The Debye temperature, longitudinal speed of sound and mean nearest-neighbour distance given here for 12 crystals that contain gallium were obtained by calculation, using PET-OMat-S as implemented in UPET 0.3.1.

| crystal | elastic Debye temperature (K) | longitudinal speed of sound (km/s) | mean nearest-neighbour distance (Å) |
|---|---|---|---|
| ThGa (Cmcm) | 215.6 | 3.57 | 2.891 |
| Al4GaHgSe8 (F-43m) | 239.7 | 4.09 | 2.598 |
| AlGaBiP (Ima2) | 257.0 | 4.11 | 2.500 |
| ScAlGa4In2As8 (Pm) | 260.2 | 4.32 | 2.520 |
| AlGa2SbAs2 (P3m1) | 299.1 | 4.60 | 2.518 |
| SrGaSi (Pmna) | 300.2 | 4.52 | 2.700 |
| Ga7Sb3P4 (R3m) | 306.1 | 4.66 | 2.457 |
| Sc5ZrGaTe2 (Amm2) | 322.2 | 4.92 | 2.887 |
| Ga2InAsP2 (Cc) | 334.1 | 5.00 | 2.440 |
| CaGa2H2 (P-3m1) | 370.7 | 4.61 | 1.871 |
| Ga3InAsN3 (P3m1) | 397.1 | 5.47 | 2.068 |
| Sc3Ga5N8 (P3m1) | 530.8 | 7.05 | 1.996 |

- The Debye temperature ranges from 215.6 K for ThGa to 530.8 K for Sc3Ga5N8.
- In most cases, a crystal whose longitudinal speed of sound is higher also has a Debye temperature that is higher, although there are exceptions.
- Compare Sc5ZrGaTe2 with CaGa2H2. Although Sc5ZrGaTe2 has the higher longitudinal speed of sound (4.92 km/s, against 4.61 km/s for CaGa2H2), its Debye temperature of 322.2 K is lower than the 370.7 K of CaGa2H2.
- Averaged over the 4 crystals that contain aluminium, the Debye temperature is 264.0 K. For the remaining crystals the mean is 347.1 K.